**Calculated band gap and effective hole mass of sheets that contain lead**

The table lists the band gap and effective hole mass of 6 sheets that contain lead, calculated with rev-vdW-DF2 in VASP.

```
crystal          form  band gap (eV)  hole mass (mₑ)
SnPbTe2      2 layers            0.6             0.1
Pb2TeSe  single layer            0.9             0.1
PbSnS2       2 layers            1.0             0.3
PbI2         4 layers            2.2             0.9
PbC2O4       2 layers            2.9             1.9
V2PbO6       2 layers            1.9             5.5
```

In general, a larger effective hole mass goes with a larger band gap in this table, although the relation does not hold for every pair. Against this tendency, the band gap of V2PbO6 (1.9 eV) is smaller than that of PbI2 (2.2 eV), even though the effective hole mass of V2PbO6 (5.5 mₑ) is larger than that of PbI2 (0.9 mₑ). Of all entries, PbC2O4 has the largest band gap, at 2.9 eV, and SnPbTe2 the smallest, at 0.6 eV.